# Calculated elastic constant C44, mean nearest-neighbour distance and transverse speed of sound of crystals that contain silicon

Listed below are 8 crystals that contain silicon with their elastic constant C44, mean nearest-neighbour distance and transverse speed of sound, calculated in VASP at the PBEsol level.

<table>
<tr><th>crystal</th><th>structure</th><th>C44 (GPa)</th><th>mean nearest-neighbour distance (Å)</th><th>transverse speed of sound (km/s)</th></tr>
<tr><td>Cu2Si</td><td>P-62m</td><td>16.41</td><td>2.4595</td><td>2.3</td></tr>
<tr><td>Li2CdSiS4</td><td>I-42m</td><td>20.53</td><td>2.2507</td><td>2.5</td></tr>
<tr><td>CdCuAgSiSe4</td><td>I-4</td><td>26.83</td><td>2.3988</td><td>1.9</td></tr>
<tr><td>Pt2Si</td><td>P-62m</td><td>100.60</td><td>2.4198</td><td>1.7</td></tr>
<tr><td>HfTiSi</td><td>P-62m</td><td>117.37</td><td>2.6284</td><td>3.4</td></tr>
<tr><td>NbSi2</td><td>P6_222</td><td>138.20</td><td>2.5710</td><td>5.1</td></tr>
<tr><td>VSi2</td><td>P6_222</td><td>140.04</td><td>2.4716</td><td>5.8</td></tr>
<tr><td>Ru2Si</td><td>P-62m</td><td>155.38</td><td>2.3553</td><td>3.4</td></tr>
</table>

The transverse speed of sound is highest for VSi2, at 5.8 km/s, and lowest for Pt2Si, at 1.7 km/s. Crystals with a higher transverse speed of sound tend to have a higher elastic constant C44. Compared with Pt2Si, Cu2Si has a higher transverse speed of sound (2.3 km/s against 1.7 km/s) but an elastic constant C44 that is lower (16.41 GPa against 100.60 GPa). This pair runs against the tendency.